# Calculated Poisson's ratio and band gap for crystals that contain strontium

For 13 crystals that contain strontium, the Poisson's ratio and band gap were calculated with PBEsol in the unnamed code and are given in the table.

\begin{tabular}{lrr}
\hline
crystal & Poisson's ratio & band gap (eV) \\
\hline
BaSrAsCl (P4/mmm) & 0.2553 & 0.0 \\
SrGeO3 (cubic perovskite) & 0.2124 & 0.2 \\
Sr4MnPdO6 (C2/m) & 0.2579 & 0.0 \\
BaSrAgSbO6 (I-4) & 0.3564 & 0.9 \\
SrMgO4 (P2\_1/c) & 0.2989 & 2.7 \\
SrCaTa2O6 (P4/mmm) & 0.3421 & 0.0 \\
KSrNb2O6 (P4/mmm) & 0.2638 & 0.0 \\
SrLi2CdSb2 (Pmc2\_1) & 0.3097 & 0.4 \\
SrTaNO2 (I4/mcm) & 0.2272 & 0.8 \\
Sr2MnAlO5F (Pmmm) & 0.2260 & 0.0 \\
SrCaZn4P4 (C2/m) & 0.2382 & 0.7 \\
BaSrTiNbO6 (F-43m) & 0.2592 & 0.0 \\
RbSr2AsBr2 (P-6m2) & 0.2709 & 0.5 \\
\hline
\end{tabular}

For these crystals, the Poisson's ratio shows no clear dependence on the band gap. A Poisson's ratio of 0.3564 is calculated for BaSrAgSbO6, the highest value in the table. The lowest, 0.2124, belongs to SrGeO3.